For 7 crystals that contain molybdenum, the table gives mean nearest-neighbour distance and density as calculated with EAM in LAMMPS. The mean atomic mass is not a result of the calculations but follows directly from the formula.

```
crystal         mean nearest-neighbour distance (Å)  density (g/cm³)  mean atomic mass (u)
TiMo3 (Immm)                                  2.739             8.71                  83.9
WMo3 (P-1)                                    2.727            12.43                 117.9
AuMo2 (P-3m1)                                 2.744            13.06                 129.6
WMo2 (Cmcm)                                   2.729            13.16                 125.2
Ta2WMo2 (I4mm)                                2.767            14.80                 147.5
TaW2Mo (Ama2)                                 2.626            16.03                 161.1
W3Mo (P2_1/m)                                 2.735            16.93                 161.9
```

On the whole, the crystals with a higher density are also those with a higher mean atomic mass, with some exceptions. WMo2 runs against this: its density is higher than that of AuMo2 (13.16 g/cm³ against 13.06 g/cm³), yet its mean atomic mass, 125.2 u, is lower than the 129.6 u of AuMo2. The density is highest for W3Mo (16.93 g/cm³) and lowest for TiMo3 (8.71 g/cm³).